The 12 selenium vacancies in crystals that contain selenium in the table below were calculated with PET-OMat-S in UPET, and for each we give the defect formation energy, outward shift of the neighbours and maximum shift of a host atom.

```
crystal     crystal structure                                                               defect  defect formation energy (eV)  mean outward shift of neighbours (Å)  max. shift of a host atom (Å)
As2Se3                      –                    Se vacancy (site 1 of 3), sheet, cell of 29 atoms                           0.9                                -0.212                           0.68
TiSeS                       –                                  Se vacancy, sheet, cell of 35 atoms                           1.2                                 0.348                           0.36
Sn3Se5S                     –                    Se vacancy (site 2 of 5), sheet, cell of 26 atoms                           1.3                                 0.283                           0.29
PtSeS                       –                                  Se vacancy, sheet, cell of 35 atoms                           1.7                                -0.026                           0.11
BiSbTe2Se                   –          Se vacancy (next to 2 Bi and 4 Sb), sheet, cell of 19 atoms                           2.0                                -0.158                           0.29
ZnCdSeS                  P3m1                          Se vacancy (next to 4 Cd), cell of 31 atoms                           2.1                                -0.216                           0.73
Pb2TeSe                  C2/m                           Se vacancy (site 1 of 2), cell of 35 atoms                           2.1                                 0.098                           0.24
PbSe                   I4/mmm  Se vacancy, +1% biaxial strain in the (001) plane, cell of 31 atoms                           2.3                                -0.028                           0.03
Cd2SeS                   P3m1                           Se vacancy (site 1 of 2), cell of 31 atoms                           2.6                                -0.292                           0.79
MgCd5Se3S3                 Pm                          Se vacancy (next to 4 Cd), cell of 23 atoms                           2.6                                -0.256                           0.64
Cd3HgSe4                  R3m                           Se vacancy (site 1 of 4), cell of 31 atoms                           2.7                                -0.240                           0.79
ZnSe                      R3m                           Se vacancy (site 2 of 4), cell of 31 atoms                           3.5                                -0.244                           0.90
```

At the top end of the outward shift of the neighbours values sits the Se vacancy in TiSeS with 0.348 Å. At the bottom end is the Se vacancy in Cd2SeS with -0.292 Å. Crystals with a larger outward shift of the neighbours tend to have a lower defect formation energy, though not necessarily without exceptions. One exception is given by the Se vacancy in Pb2TeSe and the Se vacancy in As2Se3: the outward shift of the neighbours is larger for the Se vacancy in Pb2TeSe (0.098 Å) than for the Se vacancy in As2Se3 (-0.212 Å), while the defect formation energy is higher for the Se vacancy in Pb2TeSe (2.1 eV) than for the Se vacancy in As2Se3 (0.9 eV). The energies below are for neutral defects, where atoms are exchanged with the pure elements.